This table holds volume per atom and density of 15 elemental crystals. Each value is an LDA result from VASP.

```
crystal  structure  volume per atom (Å³)  density (g/cm³)
Pt        P6_3/mmc                 14.86             21.8
Tc             hcp                 13.79             11.7
Pb           Pm-3m                 31.01             11.1
Bi           Pm-3m                 32.74             10.6
Cd        P6_3/mmc                 19.95              9.4
Cd             bcc                 20.36              9.2
Nb            Fddd                 17.46              8.8
Sn            Fmmm                 25.49              7.7
Se             hcp                 20.63              6.4
Sn         diamond                 33.96              5.8
Sc             hcp                 22.54              3.3
Al             bcc                 16.22              2.8
Al            C2/c                 16.97              2.6
B             Pmmn                  8.19              2.2
Mg           Pm-3n                 21.93              1.8
```

In this table, volume per atom and density show no clear relation. Density comes from mean atomic mass over volume per atom. Taking u and Å³, the factor 1.6605 converts the result to g/cm³. 33.96 Å³ for Sn (diamond) is the largest volume per atom listed. The smallest is 8.19 Å³, for B.